We computed the density of states near the Fermi level, surface energy and work function of 12 films with (111) faces at the PBEsol level in GPAW 26.7.0, and the table gathers the values.

| crystal | crystal structure | film | DOS within 0.2 eV of the Fermi level (states/eV per atom) | surface energy (J/m²) | work function (eV) |
|---|---|---|---|---|---|
| SrBi3(111) | Cu3Au type | 14.4 Å | 0.6 | 0.46 | 3.70 |
| Li3As(111) | Cu3Au type | 6.8 Å | 0.4 | 0.52 | 3.84 |
| LiCd(111) | Fd-3m | 11.5 Å | 0.5 | 1.24 | 3.85 |
| MgPd3(111) | Cu3Au type | 4.5 Å | 1.0 | 1.51 | 4.75 |
| Ni2Si(111) | antifluorite | 15.2 Å | 0.6 | 1.62 | 4.58 |
| LuPd3(111) | Cu3Au type | 6.9 Å | 0.6 | 1.69 | 4.44 |
| Zr3Cd(111) | Cu3Au type | 7.6 Å | 1.5 | 1.77 | 4.07 |
| AlNi3(111) | Cu3Au type | 8.1 Å | 1.0 | 2.20 | 4.93 |
| Ir3Mo(111) | Cu3Au type | 4.4 Å | 1.0 | 2.64 | 5.27 |
| Ir(111) | fcc | 15.5 Å | 1.0 | 2.74 | 5.58 |
| AgW3(111) | Cu3Au type | 6.9 Å | 1.3 | 2.80 | 5.29 |
| NbCo3(111) | Cu3Au type | 6.2 Å | 1.8 | 3.03 | 5.01 |

At the top end of the work function values sits Ir(111) with 5.58 eV. At the bottom end is SrBi3(111) with 3.70 eV. As a rule, though not a strict one, the work function increases along with the surface energy. The trend does not hold for Zr3Cd(111) and MgPd3(111). Although the surface energy of Zr3Cd(111) is higher (1.77 J/m² versus 1.51 J/m²), its work function (4.07 eV) is smaller than that of MgPd3(111) (4.75 eV).